Each row is one of 10 crystals that contain barium. The columns hold maximum zone-centre phonon frequency without LO shift, elastic constant C44, minimum optical phonon frequency and transverse speed of sound. The values come from HSE06 calculations run in the unnamed plane-wave code.

| crystal | max. phonon at Γ, no LO shift (cm⁻¹) | C44 (GPa) | min. optical phonon at Γ (cm⁻¹) | transverse speed of sound (km/s) |
|---|---|---|---|---|
| KBaV2O6 (Fm-3m) | 730.11 | 149.0 | −292 | 4.907 |
| Ba2TaGaO6 (Fm-3m) | 806.85 | 121.5 | 129 | 3.402 |
| Ba2TiTaO6 (Fm-3m) | 743.70 | 106.0 | 126 | 3.740 |
| KBaTa2O6 (Fm-3m) | 821.59 | 99.1 | 131 | 3.848 |
| BaAuSi2Ge (I4mm) | 308.80 | 58.5 | 92 | 2.669 |
| BaMgAl3 (I-4m2) | 316.37 | 49.1 | 111 | 3.426 |
| BaMgGa3 (I-4m2) | 227.73 | 46.1 | 82 | 2.621 |
| Ba6SiGeO2 (P4/mmm) | 322.01 | 27.6 | 27 | 2.354 |
| Ba3GaO (Pm-3m) | 160.52 | 17.3 | 31 | 1.725 |
| BaMgSi3 (I-4m2) | 333.49 | 12.9 | 117 | 1.994 |

The transverse speed of sound ranges from 1.725 km/s for Ba3GaO to 4.907 km/s for KBaV2O6. Where the transverse speed of sound is higher, the elastic constant C44 is usually higher too. KBaTa2O6 and Ba2TaGaO6 are one exception to this. The transverse speed of sound of KBaTa2O6 is higher (3.848 km/s against 3.402 km/s). Its elastic constant C44 is lower (99.1 GPa against 121.5 GPa). The 3 crystals that contain silicon have a mean transverse speed of sound of 2.339 km/s. The others have a mean of 3.381 km/s. The table lists imaginary phonon frequencies as negative values. A structure with at least one such value is not stable in this form.